Calculated densities of states near the Fermi level are given for 9 crystals that contain rhenium. The calculations used r2SCAN and were run in VASP 6.6.1. Geometry relaxation had been carried out with PBEsol and was not repeated here. The mean atomic mass requires no calculation beyond the formula of each crystal.

```
crystal,mean atomic mass (u),DOS within 0.2 eV of the Fermi level (states/eV per atom)
ReMo2 (Fmmm),126.0,0.81
RuRe (P3m1),143.6,0.72
ReW3 (R-3m),184.4,0.64
CaReBiSb (I4/mmm),139.3,0.61
Sr2VReS6 (Fm-3m),60.5,0.53
Re3B (Cmcm),142.4,0.52
Mg4ReN4 (P-43m),37.7,0.22
ReWO6 (P4/mmm),58.3,0.17
ReMoO6 (P4mm),47.3,0.17
```

The density of states near the Fermi level of Sr2VReS6 (0.53 states/eV per atom) is close to that of Re3B (0.52 states/eV per atom), while their mean atomic masses differ markedly: 60.5 u against 142.4 u. The density of states near the Fermi level and the mean atomic mass broadly rise together: a higher density of states near the Fermi level usually comes with a higher mean atomic mass. A counterexample is ReMo2 against ReW3: its density of states near the Fermi level is higher (0.81 states/eV per atom against 0.64 states/eV per atom), but its mean atomic mass of 126.0 u is lower than the 184.4 u of ReW3.